## Minimum direct gap and electronic permittivity of crystals that contain oxygen

We calculated the minimum direct gap and electronic permittivity of 6 crystals that contain oxygen with AM05 in VASP. The results are collected in the table below. The structures used here are not relaxed with the same method. They were relaxed earlier with PBEsol. The column with the mean atomic mass was not calculated. It is obtained from the formula of each crystal.

| crystal | structure | minimum direct gap (eV) | electronic relative permittivity | mean atomic mass (u) |
|---|---|---|---|---|
| Mg3Zn2O5 | R-3m | 2.4 | 3.873 | 28 |
| TaSbO5 | Pm | 2.0 | 4.663 | 55 |
| YAlO3 | cubic perovskite | 3.4 | 4.672 | 33 |
| Ba2HfPbO6 | I4/m | 2.3 | 5.173 | 76 |
| Ba2ZrPbO6 | I4/m | 2.2 | 5.251 | 67 |
| YTaO4 | P-4m2 | 2.8 | 5.908 | 56 |

As a rule of thumb for this table, the higher the mean atomic mass, the higher the electronic permittivity. Not every pair of crystals follows it. The tendency does not hold for Ba2HfPbO6 and YTaO4. For Ba2HfPbO6, the mean atomic mass is 76 u and the electronic permittivity is 5.173. For YTaO4, they are 56 u and 5.908. So Ba2HfPbO6 has the higher mean atomic mass but the lower electronic permittivity. Although TaSbO5 and YTaO4 are almost equal in mean atomic mass (55 u, 56 u), they differ clearly in electronic permittivity (4.663, 5.908).